9 films that contain iridium, surface energy and density of states near the Fermi level. All values calculated with PBE in VASP.

```
crystal         crystal structure    film  surface energy (J/m²)  DOS within 0.2 eV of the Fermi level (states/eV per atom)
CoIrRu(100)                  Imm2   5.4 Å                  2.774                                                       1.56
IrRu(10-11)                  R-3m   9.4 Å                  2.737                                                       1.35
Pt4Ir(001)                   I4/m   5.9 Å                  2.019                                                       1.83
Al3NiRhIr(110)               P4mm   6.3 Å                  1.724                                                       0.45
Al9Ir2(001)                P2_1/c   4.4 Å                  1.579                                                       0.50
RhIrO4(100)                  Cmmm  12.8 Å                  1.515                                                       0.71
HfIrSi2(100)               Pmn2_1   4.0 Å                  1.511                                                       0.62
LaNiIrAs2(100)             P4/nmm   8.7 Å                  0.930                                                       0.65
IrWO4(010)                   Cmmm  10.1 Å                  0.851                                                       0.44
```

Crystals with a higher surface energy mostly have a higher density of states near the Fermi level as well. Against the tendency: surface energy 1.724 J/m² for Al3NiRhIr(110) and 0.930 J/m² for LaNiIrAs2(100), density of states near the Fermi level 0.45 states/eV per atom and 0.65 states/eV per atom. The density of states near the Fermi level of Al3NiRhIr(110) is thus lower despite its higher surface energy. Pt4Ir(001) has the highest density of states near the Fermi level in the table (1.83 states/eV per atom), IrWO4(010) the lowest (0.44 states/eV per atom).